**Crystals that contain titanium compared by net spin moment per atom and mean nearest-neighbour distance**

Below are 7 crystals that contain titanium with their net spin moment per atom and mean nearest-neighbour distance. The values come from r2SCAN calculations in the unnamed code.

| crystal | net moment per atom (μB) | mean nearest-neighbour distance (Å) |
|---|---|---|
| TiCu2 (Cmcm) | 0.36 | 2.581 |
| Ti3VS8 (Immm) | 0.08 | 2.351 |
| Ba2TiRuO6 (P4/mmm) | 0.20 | 2.156 |
| Ti3CrN4 (Pm-3m) | 0.31 | 2.106 |
| TiCr3N4 (Pm-3m) | 1.05 | 2.092 |
| Ti3NbO8 (Cmmm) | 0.08 | 2.089 |
| TiCrN2 (P4/mmm) | 0.64 | 2.089 |

The net spin moment per atom and the mean nearest-neighbour distance appear unrelated for these crystals. The 3 crystals that contain chromium have a mean net spin moment per atom of 0.67 μB. The others average 0.18 μB.